### Formation energy, density and volume per atom of crystals that contain arsenic

Calculated data: formation energy, density and volume per atom of 6 crystals that contain arsenic. Method: PBEsol. Program: VASP. Mean atomic mass does not depend on the calculations. The formula fixes it.

```
crystal            mean atomic mass (u)  formation energy (eV/atom)  density (g/cm³)  volume per atom (Å³)
Ba2PbAs2 (Cmc2_1)                 126.3                     −0.8311            6.303                  33.3
WAsO5 (Pnma)                       48.4                     −1.6263            5.266                  15.3
Ga2In4Sb3As3 (Cm)                  99.1                     −0.1230            5.600                  29.4
ZnSnAs2 (Ama2)                     83.5                     −0.1288            5.532                  25.1
AlIn4BAs6 (P3m1)                   78.9                     −0.0058            5.262                  24.9
As3N5 (Imm2)                       36.9                      0.5776            5.385                  11.4
```

The density follows the volume per atom in most cases. A larger volume per atom tends to mean a higher density. Compare AlIn4BAs6 with As3N5. AlIn4BAs6 has the larger volume per atom (24.9 Å³ against 11.4 Å³), but its density is lower (5.262 g/cm³ against 5.385 g/cm³).

Density (g/cm³) = 1.6605 × mean atomic mass (u) / volume per atom (Å³). The density of Ba2PbAs2 is 6.303 g/cm³, the highest here. The density of AlIn4BAs6 is 5.262 g/cm³, the lowest here.